Nitrogen vacancies in crystals that contain nitrogen and their maximum shift of a host atom, defect formation energy and outward shift of the neighbours

Each row of the table is one of 7 nitrogen vacancies in crystals that contain nitrogen. The columns give the maximum shift of a host atom, defect formation energy and outward shift of the neighbours. These are results of PBE calculations in Quantum ESPRESSO.

```
crystal,crystal structure,defect,max. shift of a host atom (Å),defect formation energy (eV),mean outward shift of neighbours (Å)
ScInN2,R-3m,"N vacancy, cell of 27 atoms",0.13,2.61,0.02
Li16Nb2N8O,R-3,"N vacancy (site 1 of 2), cell of 26 atoms",0.28,4.24,0.10
GaIn3N4,P3m1,"N vacancy (site 2 of 4), cell of 31 atoms",0.07,1.23,-0.06
WMo3N4,P-6m2,"N vacancy (next to 6 Mo), cell of 31 atoms",0.07,1.31,-0.01
Ge2SiN4,P2_1/m,"N vacancy (site 3 of 4), cell of 27 atoms",0.08,2.39,-0.08
ZrTiVN3,P3m1,"N vacancy (next to 3 Ti and 3 V), cell of 23 atoms",0.10,1.61,0.08
Ga5InN6,P3m1,"N vacancy (site 1 of 6), cell of 35 atoms",0.09,3.38,-0.04
```

The defect formation energy and the maximum shift of a host atom tend to rise together. There may be exceptions. The tendency does not hold for the N vacancy in Ge2SiN4 and the N vacancy in ZrTiVN3. The defect formation energy of the N vacancy in Ge2SiN4 is 2.39 eV, that of the N vacancy in ZrTiVN3 is 1.61 eV. The maximum shift of a host atom of the N vacancy in Ge2SiN4 is 0.08 Å, that of the N vacancy in ZrTiVN3 is 0.10 Å, so it is smaller for the N vacancy in Ge2SiN4.